Using UPET 0.3.1 at the PET-MAD-S 1.6 level, I obtained the mean nearest-neighbour distances for 7 crystals of space group Pm that contain nitrogen, as tabulated below. Note on the mass column: these values follow from the formulas and were not computed.

```
crystal       mean nearest-neighbour distance (Å)  mean atomic mass (u)
Al2Ga2P3N                                   2.154                 37.54
AlGaIn2As2N2                                2.113                 63.03
HfSn2N4                                     2.037                 67.42
Al2Ga4SbN5                                  1.969                 43.72
ScAl4Ga3N8                                  1.911                 29.63
Si2GePb3N8                                  1.877                 61.60
Si2GeSn3N8                                  1.839                 42.64
```

The mean nearest-neighbour distance ranges from 1.839 Å for Si2GeSn3N8 to 2.154 Å for Al2Ga2P3N. Within this table, the mean nearest-neighbour distance and the mean atomic mass appear to be unrelated.